**Results for films that contain magnesium: electron affinity and minimum direct gap**

Below are calculated values for 9 films that contain magnesium. The table gives the electron affinity and minimum direct gap, computed with PBE+D3(BJ) in SIESTA. The structures used here were relaxed with PBEsol before these calculations were made.

| crystal | crystal structure | film | electron affinity (eV) | minimum direct gap (eV) |
|---|---|---|---|---|
| MgZn3S4(100) | Pmn2_1 | 5.7 Å | 2.7 | 3.31 |
| MgCdSe2(110) | I-42d | 10.6 Å | 3.8 | 2.17 |
| MgZn2CdO4(010) | Cm | 8.3 Å | 4.2 | 1.45 |
| MgSn2O5(001) | Cmcm | 10.2 Å | 5.4 | 1.04 |
| Mg3TeSeS(100) | Imm2 | 6.4 Å | 3.1 | 2.24 |
| MgCd4Se5(100) | I-4m2 | 8.6 Å | 3.9 | 1.79 |
| MgZnSeS(11-20) | R3m | 10.0 Å | 3.3 | 2.59 |
| Mg3ZnSe4(11-20) | R-3m | 9.6 Å | 3.9 | 0.76 |
| MgZnO2(11-20) | R3m | 8.1 Å | 3.1 | 2.19 |

Crystals with a larger electron affinity mostly have a smaller minimum direct gap. An exception to the trend: MgZn2CdO4(010) has a larger electron affinity than Mg3ZnSe4(11-20) (4.2 eV against 3.9 eV), but a larger minimum direct gap (1.45 eV against 0.76 eV). Of all crystals in the table, MgZn3S4(100) has the largest minimum direct gap and Mg3ZnSe4(11-20) the smallest.